Listed: bulk modulus, maximum zone-centre phonon frequency without LO shift and minimum optical phonon frequency of 8 crystals that contain indium, computed with PBEsol in the unnamed code.

| crystal | structure | bulk modulus (GPa) | max. phonon at Γ, no LO shift (cm⁻¹) | min. optical phonon at Γ (cm⁻¹) |
|---|---|---|---|---|
| GaIn2Sb3 | Imm2 | 45 | 204.47 | 39 |
| In4CuAg | Cmme | 72 | 215.34 | 42 |
| InSnBi | I4mm | 49 | 99.70 | 42 |
| AlGaIn2AsP3 | Cm | 72 | 420.20 | 48 |
| Al5InPN5 | P3m1 | 153 | 809.92 | 58 |
| BaInBO3F2 | P-62c | 68 | 1263.72 | 66 |
| InIrO4 | I4_1md | 209 | 739.50 | 101 |
| InNiCu | I4mm | 141 | 204.23 | 152 |

A tendency is seen: as the bulk modulus rises, the minimum optical phonon frequency mostly rises with it. The trend is not followed by In4CuAg and BaInBO3F2. The bulk modulus of In4CuAg is higher (72 GPa, against 68 GPa for BaInBO3F2), while the minimum optical phonon frequency of In4CuAg, at 42 cm⁻¹, is lower than the 66 cm⁻¹ of BaInBO3F2. The highest minimum optical phonon frequency is found for InNiCu (152 cm⁻¹), the lowest for GaIn2Sb3 (39 cm⁻¹).